Maximum atomic spin moment and gap between filled and empty levels of point defects in crystals that contain fluorine

For 9 point defects in crystals that contain fluorine, we worked out the maximum atomic spin moment and gap between filled and empty levels. The method was mBJ, and the program was VASP. The table shows the values. Before these calculations, the structures had been relaxed with a different method, r2SCAN.

```
crystal	crystal structure	defect	max. spin moment of an atom (μB)	gap between filled and empty levels (eV)
SrF2	fluorite	Se-doped, cell of 24 atoms	0.69	0.000
KNaMg2F6	P4/mmm	16.7% O	0.90	0.000
GaF3	R-3c	Cd-doped, cell of 32 atoms	0.16	0.000
CaF2	fluorite	25% K	0.14	0.000
BaIF	P4/nmm	S-doped, cell of 24 atoms	0.54	1.464
ZnF2	Pbcn	25% Cu	0.89	3.223
PbF2	fluorite	Sb-doped, cell of 24 atoms	0.38	3.344
BaClF	P4/nmm	25% O	0.75	4.089
KMgF3	cubic perovskite	F vacancy, cell of 39 atoms	0.03	6.325
```

Looking at the gap between filled and empty levels and the maximum atomic spin moment together, we find no clear relation between them.